## Calculation of electron affinity and ionisation energy for sheets that contain antimony

Calculations were carried out with GPAW 26.7.0 at the LDA level for 6 sheets that contain antimony. The electron affinity and ionisation energy obtained are listed below. The calculations were based on structures relaxed in advance with r2SCAN.

```
crystal       electron affinity (eV)  ionisation energy (eV)
Bi2Sb2Te4SeS                   4.794                    5.40
BiSbTe2Se                      4.832                    5.44
BiSbTe2S                       4.771                    5.45
Sb2S2O                         3.739                    5.59
Ge3Sb2O9                       2.535                    6.62
SbAsO4                         3.244                    6.99
```

Among the crystals listed, the ionisation energy is highest for SbAsO4, at 6.99 eV, and lowest for Bi2Sb2Te4SeS, at 5.40 eV. A tendency is observed for the electron affinity to be smaller where the ionisation energy is higher. BiSbTe2Se goes against this: its ionisation energy is higher than that of Bi2Sb2Te4SeS (5.44 eV against 5.40 eV), yet its electron affinity is larger (4.832 eV against 4.794 eV). The 3 crystals that contain tellurium have a mean ionisation energy of 5.43 eV, while the mean for the others is 6.40 eV.